**Computed band gaps of crystals that contain oxygen**

We computed band gaps with PBEsol in FLEUR MaX-R8.1 for 9 crystals that contain oxygen, and the table gives the results. The structures used here had already been relaxed with r2SCAN. The mean atomic mass simply comes from the formula and is not an output of the calculations.

| crystal | structure | band gap (eV) | mean atomic mass (u) |
|---|---|---|---|
| PbO2 | Pa-3 | 0.00 | 80 |
| BaW2O6 | P-31m | 0.00 | 67 |
| Ba2TaFeO6 | P4/mmm | 0.00 | 61 |
| CeO2 | fluorite | 1.95 | 57 |
| SrZr2PbO6 | Cmmm | 3.00 | 57 |
| SrBiAsO6 | P312 | 1.75 | 52 |
| SnO2 | Pbca | 1.23 | 50 |
| ZrSO | P4/nmm | 0.71 | 46 |
| HfSiO4 | I4_1md | 3.29 | 45 |

If you compare crystals two at a time, the one with the higher mean atomic mass mostly has the smaller band gap. The tendency does not hold for SrZr2PbO6 and ZrSO. The mean atomic mass is 57 u for SrZr2PbO6 and 46 u for ZrSO, while the band gap is 3.00 eV and 0.71 eV respectively, so the band gap of SrZr2PbO6 is larger.